Listed below are 7 crystals of 5 elements with their maximum zone-centre phonon frequency without LO shift and density, as obtained from PET-OMAD-S calculations in UPET 0.3.1. Mean atomic masses are taken from the formulas, not from the calculations.

| crystal | structure | max. phonon at Γ, no LO shift (cm⁻¹) | mean atomic mass (u) | density (g/cm³) |
|---|---|---|---|---|
| ZnCuAgSiS4 | I-4 | 488 | 49 | 4.33 |
| Sc2Al2Ga2InN7 | Imm2 | 716 | 35 | 5.79 |
| BaSr2TiCrO8 | R3m | 955 | 42 | 4.64 |
| Rb2Zr2Au2PN3 | Fmm2 | 749 | 82 | 5.46 |
| CrWMoTeSe12 | P4 | 441 | 88 | 4.92 |
| BaMgWMoO8 | I-4 | 879 | 47 | 5.76 |
| Ag2HgSnTe3S | Cc | 288 | 119 | 6.48 |

Across the table, the maximum zone-centre phonon frequency without LO shift ranges from 288 cm⁻¹ for Ag2HgSnTe3S to 955 cm⁻¹ for BaSr2TiCrO8. Where the maximum zone-centre phonon frequency without LO shift is higher, the mean atomic mass is mostly lower. An exception is BaMgWMoO8: its maximum zone-centre phonon frequency without LO shift is higher than that of Sc2Al2Ga2InN7 (879 cm⁻¹ against 716 cm⁻¹), but its mean atomic mass is higher (47 u against 35 u).